### Calculated maximum shift of a host atom, maximum gap near the Fermi level, defect formation energy and outward shift of the neighbours for point defects in crystals that contain scandium

Below you'll find maximum shift of a host atom, maximum gap near the Fermi level, defect formation energy and outward shift of the neighbours for 13 point defects in crystals that contain scandium. These are calculated values. I used VASP with PBEsol.

| crystal | crystal structure | defect | max. shift of a host atom (Å) | max. gap near the Fermi level (eV) | defect formation energy (eV) | mean outward shift of neighbours (Å) |
|---|---|---|---|---|---|---|
| ScPtSb | half-Heusler | Sc-on-Sb antisite, cell of 24 atoms | 0.064 | 0.6 | 1.8 | -0.064 |
| YSc3InN5 | R3m | Y-on-Sc antisite (site 2 of 3), cell of 30 atoms | 0.081 | 0.4 | 0.5 | 0.071 |
| Sc2AlIn2N5 | R3m | Al-on-In antisite (site 1 of 2), cell of 40 atoms | 0.140 | 0.9 | -2.3 | -0.134 |
| Sc3GaIn4N8 | P3m1 | In-on-Sc antisite (site 2 of 3), cell of 48 atoms | 0.146 | 0.8 | 3.7 | 0.072 |
| YSc2InN4 | R3m | Y vacancy, cell of 31 atoms | 0.153 | 1.0 | 8.4 | 0.131 |
| Sc2GaInO6 | R3 | Ga-on-In antisite, cell of 40 atoms | 0.182 | 3.2 | -0.6 | -0.120 |
| ScAl2GaN4 | Pm | N vacancy (next to 3 Al and 1 Ga), cell of 31 atoms | 0.200 | 2.2 | 5.2 | 0.030 |
| Sc2Si2O7 | C2/m | O vacancy (site 3 of 3), cell of 32 atoms | 0.216 | 2.4 | 5.9 | -0.215 |
| ScAlO3 | R3c | Al vacancy, cell of 39 atoms | 0.285 | 4.4 | 12.4 | 0.162 |
| ScGaO3 | R3c | Sc vacancy, cell of 39 atoms | 0.292 | 3.5 | 13.5 | 0.177 |
| ScAl2N3 | P3m1 | N-on-Al antisite (site 2 of 2), cell of 24 atoms | 0.315 | 0.4 | 8.7 | 0.018 |
| Y2ScAlO6 | R-3 | Sc vacancy, cell of 39 atoms | 0.404 | 4.3 | 13.0 | 0.129 |
| YScO3 | C2/m | Y vacancy, cell of 29 atoms | 0.518 | 3.4 | 13.2 | 0.159 |

Of all these crystals, the Sc vacancy in ScGaO3 has the largest outward shift of the neighbours and the O vacancy in Sc2Si2O7 the smallest. The values are 0.177 Å and -0.215 Å. Outward shift of the neighbours and defect formation energy tend to go together. Where the outward shift of the neighbours is larger, the defect formation energy is usually higher too.

The Y-on-Sc antisite in YSc3InN5 and the O vacancy in Sc2Si2O7 go against this. The Y-on-Sc antisite in YSc3InN5 has the larger outward shift of the neighbours of the two (0.071 Å against -0.215 Å), but its defect formation energy is lower: 0.5 eV against 5.9 eV. There is a further exception in the In-on-Sc antisite in Sc3GaIn4N8 and the N-on-Al antisite in ScAl2N3. The In-on-Sc antisite in Sc3GaIn4N8 has the larger outward shift of the neighbours (0.072 Å against 0.018 Å), but its defect formation energy of 3.7 eV is lower than the 8.7 eV of the N-on-Al antisite in ScAl2N3. I split the table. The 4 crystals that contain yttrium average 0.122 Å in outward shift of the neighbours. The remaining ones average -0.008 Å.

For the defects: they are neutral, and atoms go to or come from the pure elements.